Calculations with SevenNet at the SevenNet-0 level supply the maximum zone-centre phonon frequency without LO shift, formation energy and density of the 13 crystals that contain oxygen assembled in the table.

| crystal | max. phonon at Γ, no LO shift (cm⁻¹) | formation energy (eV/atom) | density (g/cm³) |
|---|---|---|---|
| Sr2MgPdO4 (P4/mmm) | 758.21 | −1.747 | 4.23 |
| Al3InO6 (Cm) | 775.24 | −2.631 | 4.45 |
| MgZn6O7 (Cm) | 557.84 | −1.635 | 5.06 |
| Sr2ZrNbO6 (C2/m) | 673.67 | −3.004 | 5.41 |
| GaCuO2 (R3m) | 556.40 | −1.088 | 5.58 |
| Sr2ZrSnO6 (I4/m) | 745.53 | −2.778 | 5.67 |
| GaBiO4 (P3_121) | 653.41 | −1.049 | 5.90 |
| Zn2Ga2CdO6 (R3m) | 618.39 | −1.515 | 5.91 |
| BaNaTiBiO6 (F-43m) | 682.45 | −2.088 | 6.14 |
| HfSi2GeO8 (Immm) | 922.31 | −2.501 | 6.24 |
| Y2TaNbO8 (P2) | 774.44 | −3.213 | 6.32 |
| ZnO (rock salt) | 217.32 | −1.336 | 6.64 |
| BaCaHf2O6 (I-42m) | 780.75 | −3.384 | 7.50 |

In most of these crystals a higher maximum zone-centre phonon frequency without LO shift is matched by a lower formation energy, although this holds as a tendency rather than a rule. A counterexample is provided by Sr2MgPdO4, whose maximum zone-centre phonon frequency without LO shift is higher than that of Sr2ZrNbO6 (758.21 cm⁻¹ against 673.67 cm⁻¹) while its formation energy is higher (−1.747 eV/atom against −3.004 eV/atom). Another case runs against the tendency. Although the maximum zone-centre phonon frequency without LO shift of HfSi2GeO8 (922.31 cm⁻¹) is higher than that of Y2TaNbO8 (774.44 cm⁻¹), its formation energy, at −2.501 eV/atom, is higher than the −3.213 eV/atom found for Y2TaNbO8. At one end of the range of formation energies stands GaBiO4 with −1.049 eV/atom, at the other BaCaHf2O6 with −3.384 eV/atom. The 3 crystals that contain gallium have a mean formation energy of −1.217 eV/atom, compared with −2.432 eV/atom for the remainder. With almost matching maximum zone-centre phonon frequencies without LO shift of 758.21 cm⁻¹ and 745.53 cm⁻¹, Sr2MgPdO4 and Sr2ZrSnO6 nonetheless differ distinctly in formation energy (−1.747 eV/atom versus −2.778 eV/atom).